# Band gaps of crystals of three elements

I calculated the band gaps of 17 crystals of three elements with G0W0@PBE in VASP, and the table below lists the results. The geometries come from an earlier relaxation with PBEsol. Unlike the other columns, the mean atomic mass needs no calculation, since the formula fixes it.

```
crystal                band gap (eV)  mean atomic mass (u)
Tl3SbTe3 (R3m)                  0.54                159.67
TiOsTe (half-Heusler)           0.67                121.90
Cd2SeS (P-4m2)                  1.44                 83.96
LiSbSe2 (R-3m)                  1.00                 71.66
AlIn3P4 (Amm2)                  1.76                 61.92
HfTiS4 (Pc)                     1.29                 59.10
Al5InAs6 (Pmm2)                 1.75                 58.27
Ga2InP3 (Cm)                    1.82                 57.86
AlIn3N4 (Pm)                    0.92                 53.43
ZrTeO4 (Cmmm)                   1.81                 47.14
Be2TeS (P-4m2)                  2.47                 44.42
HfGe3O8 (P2/m)                  3.39                 43.70
GeSnO4 (Pmma)                   3.05                 42.56
SnSiO4 (I-4)                    5.94                 35.13
YAlO3 (R-3)                     6.66                 32.78
SrCa2F6 (P-3m1)                10.33                 31.31
ScAl3N4 (Pm-3m)                 3.55                 22.74
```

Crystals with a higher mean atomic mass mostly have a smaller band gap, though not without exceptions. An exception I find is AlIn3P4, whose mean atomic mass (61.92 u) is higher than that of AlIn3N4 (53.43 u) while its band gap (1.76 eV) is larger than that of AlIn3N4 (0.92 eV). Of all entries, SrCa2F6 comes out with the largest band gap (10.33 eV), while Tl3SbTe3 has the smallest (0.54 eV).